For 8 crystals of space group Im-3m that contain ruthenium, lattice parameter a and elastic constant C11 were calculated with SevenNet-l3i5 using SevenNet. The results are listed below.

| crystal | a (Å) | C11 (GPa) |
|---|---|---|
| RuW7 | 6.36 | 415.82 |
| Ti3Ru5 | 6.15 | 336.11 |
| Rh3Ru5 | 6.07 | 214.66 |
| Cu3Ru5 | 5.98 | 224.09 |
| Ni3Ru5 | 5.88 | 250.22 |
| Fe7Ru | 5.71 | 163.64 |
| Ni7Ru | 5.63 | 192.38 |
| Co7Ru | 5.62 | 145.50 |

Of all entries, RuW7 shows the highest elastic constant C11 and Co7Ru the lowest: 415.82 GPa against 145.50 GPa. Elastic constant C11 and lattice parameter a tend to rise together: where elastic constant C11 is higher, lattice parameter a is usually larger. Ni3Ru5 and Rh3Ru5 do not fit this pattern. Elastic constant C11 is higher for Ni3Ru5 (250.22 GPa against 214.66 GPa), while its lattice parameter a is smaller (5.88 Å against 6.07 Å).